# Calculated change in volume per atom and distance to the site's neighbours for point defects in crystals that contain tellurium

This table lists the change in volume per atom and distance to the site's neighbours of 11 point defects in crystals that contain tellurium. All values were calculated with rVV10 in the unnamed code.

```
crystal       crystal structure                      defect  change in volume (%)  mean distance to neighbours (Å)
GeAs2Te4                   R-3m  Cl-doped, cell of 28 atoms                  0.46                           3.0885
GeBiTe3                   P-31m   P-doped, cell of 30 atoms                 −2.04                           2.3506
ScGeSbTe4                   R3m  Mg-doped, cell of 28 atoms                 −0.93                           3.0481
Ge2As2Te5                 P-3m1  Sn-doped, cell of 36 atoms                  1.27                           3.1281
Pb2Bi2Te5                 P-3m1                    12.5% Ga                 −0.99                           2.7558
VWTe2Se2                  P-6m2   I-doped, cell of 24 atoms                  0.04                           2.7299
GaGe2SbTe4Se               P3m1  Si-doped, cell of 36 atoms                 −1.12                           3.0198
ZrHfTe2Se2                 P2/m   I-doped, cell of 24 atoms                  0.38                           3.0493
WMo3Te7Se                  P3m1                    16.7% Bi                  3.68                           3.1661
MoTe2                  P6_3/mmc  Mg-doped, cell of 24 atoms                  1.68                           2.9127
Zr4Te3Se3S2                P3m1   I-doped, cell of 36 atoms                  0.35                           3.0196
```

The largest change in volume per atom belongs to WMo3Te7Se with 16.7% Bi (3.68 %). The smallest change in volume per atom belongs to P-doped GeBiTe3 (−2.04 %). Compare the distance to the site's neighbours with the change in volume per atom. On the whole, a larger distance to the site's neighbours comes with a larger change in volume per atom. Take Mg-doped ScGeSbTe4 and Mg-doped MoTe2. The distance to the site's neighbours of Mg-doped ScGeSbTe4 is larger, 3.0481 Å against 2.9127 Å. But its change in volume per atom is smaller, −0.93 % against 1.68 %.